**Calculated volume per atom and density of states near the Fermi level of crystals that contain mercury**

Listed here are 15 crystals that contain mercury with their volume per atom and density of states near the Fermi level, calculated with PBEsol in VASP 6.6.1.

```
crystal             volume per atom (Å³)  DOS within 0.2 eV of the Fermi level (states/eV per atom)
Hg4As (R-3m)                      22.287                                                      0.469
Hg3As2 (Pn-3m)                    26.620                                                      0.467
MgHgSe2 (P-6m2)                   26.415                                                      0.103
Ba2CdHgO4 (P4/mmm)                20.458                                                      0.154
MnHg2Ge2 (Fmmm)                   19.227                                                      0.391
Zr3Ag3Hg2 (Pmm2)                  19.511                                                      0.616
ZrVHg (I4mm)                      18.271                                                      1.060
Cu2HgSiTe3Se (Cm)                 26.012                                                      0.031
CaHg2As2 (I4/mmm)                 24.882                                                      0.406
Hg2O (Pn-3m)                      22.736                                                      0.213
Hg2SnTeS2 (Imm2)                  23.866                                                      0.315
HgO (rock salt)                   14.238                                                      0.391
TaHg2 (Cmmm)                      19.342                                                      0.435
ZnHg2TeSe2 (Immm)                 22.799                                                      0.462
HgSiB2C (Pmn2_1)                  13.490                                                      0.116
```

Hg3As2 has the largest volume per atom, at 26.620 Å³, and HgSiB2C the smallest, at 13.490 Å³. The density of states near the Fermi level and the volume per atom show no clear relation in this table. Some of these crystals exist only on paper. The calculations do not show whether all of them can be made.